FLEUR MaX-R8.1 was used with PBE to calculate band gaps. The calculations cover 6 crystals of space group R3m. The table below gives the results. Mean atomic masses are taken from the chemical formulas. They are not outputs of the calculations.

```
crystal     band gap (eV)  mean atomic mass (u)
Li2Au                0.00                    70
Ga3InBi3P            0.00                   123
ScTaPd2Sn2           0.46                   113
CdS                  1.07                    72
Sc2CO                1.10                    29
Al2O3                3.97                    20
```

The mean atomic mass and the band gap mostly move in opposite directions. Where the mean atomic mass is higher, the band gap is usually smaller. The tendency does not hold for every pair. For ScTaPd2Sn2, the mean atomic mass is higher than for Li2Au (113 u and 70 u), but the band gap is larger (0.46 eV and 0.00 eV).